### Sheets that contain tellurium, with calculated work function and density of states near the Fermi level

The following 7 sheets that contain tellurium were calculated with PBE in SIESTA, and the table reports their work function and density of states near the Fermi level. The geometries were taken from an earlier relaxation performed with PBE+D3(BJ).

<table>
<tr><th>crystal</th><th>form</th><th>work function (eV)</th><th>DOS within 0.2 eV of the Fermi level (states/eV per atom)</th></tr>
<tr><td>WMoTe4</td><td>2 layers</td><td>4.3</td><td>0.24</td></tr>
<tr><td>ZrHfNbTe6</td><td>2 layers</td><td>4.6</td><td>0.52</td></tr>
<tr><td>CrMoGe2Te6</td><td>2 layers</td><td>4.8</td><td>0.27</td></tr>
<tr><td>ZrTe2</td><td>5 layers</td><td>4.8</td><td>0.33</td></tr>
<tr><td>NbWTe4</td><td>single layer</td><td>4.9</td><td>0.65</td></tr>
<tr><td>LaYTe6</td><td>2 layers</td><td>5.0</td><td>0.24</td></tr>
<tr><td>In2Te3</td><td>single layer</td><td>5.3</td><td>0.39</td></tr>
</table>

No clear relation between the density of states near the Fermi level and the work function is apparent in this table.